# Band gaps across crystals of 5 elements

We run PBE+U calculations in VASP on 7 crystals of 5 elements and collect their band gaps in the table below. The structures we start from come out of an earlier relaxation with PBE, not with the method used here. The formula alone fixes the mean atomic mass, so that column needs no calculation.

\begin{tabular}{lrrr}
\hline
crystal & structure & mean atomic mass (u) & band gap (eV) \\
\hline
In2Cu2Te2SeS & P1 & 90.37 & 0.32 \\
SrHfTiSnO6 & F-43m & 52.87 & 2.68 \\
BaSrZrTiO6 & Pmmm & 46.00 & 2.64 \\
SrScMnFeO6 & R3 & 33.94 & 1.31 \\
CoH4BrClO2 & Cm & 23.37 & 2.86 \\
MnH4BrClO2 & Cm & 22.92 & 3.58 \\
MgH4BrClO2 & Cm & 19.52 & 4.40 \\
\hline
\end{tabular}

When the band gap goes up, the mean atomic mass mostly goes down. Compare SrHfTiSnO6 with SrScMnFeO6. With 2.68 eV against 1.31 eV, SrHfTiSnO6 has the larger band gap, yet its mean atomic mass of 52.87 u comes out higher than the 33.94 u we find for SrScMnFeO6. The band gap runs from 0.32 eV for In2Cu2Te2SeS up to 4.40 eV for MgH4BrClO2. Averaging the band gap over the 3 crystals that contain chlorine gives 3.61 eV. Over the remaining crystals it gives 1.74 eV.